For 12 crystals of two elements, the transverse speed of sound and linear thermal expansion coefficient at 300 K were calculated with PBEsol using VASP, and the results are collected in the table below.

\begin{tabular}{lrr}
\hline
crystal & transverse speed of sound (km/s) & linear thermal expansion at 300 K (×10⁻⁶/K) \\
\hline
BeO (wurtzite) & 7.1 & 4.34 \\
MgO (wurtzite) & 3.8 & 4.57 \\
AlNi (CsCl type) & 3.6 & 11.80 \\
NbMo (CsCl type) & 3.1 & 5.46 \\
PdIr (P4/mmm) & 2.8 & 8.21 \\
ScGa3 (Cu3Au type) & 2.6 & 17.78 \\
Na5Mg (P-62m) & 2.0 & 48.10 \\
Ag3Pd (Cu3Au type) & 1.9 & 14.40 \\
CdCl2 (Pnnm) & 1.8 & 20.91 \\
BaSr (CsCl type) & 1.3 & 22.70 \\
Ag3Pb (Cu3Au type) & 1.3 & 24.32 \\
Rb2Te (antifluorite) & 1.3 & 28.09 \\
\hline
\end{tabular}

The linear thermal expansion coefficient at 300 K and the transverse speed of sound broadly move in opposite directions. A crystal with a larger linear thermal expansion coefficient at 300 K will usually have a lower transverse speed of sound, though not always. Na5Mg and BaSr go against this tendency. The linear thermal expansion coefficient at 300 K is larger for Na5Mg (48.10 ×10⁻⁶/K) than for BaSr (22.70 ×10⁻⁶/K), whereas the transverse speed of sound of Na5Mg, 2.0 km/s, is higher than that of BaSr, 1.3 km/s.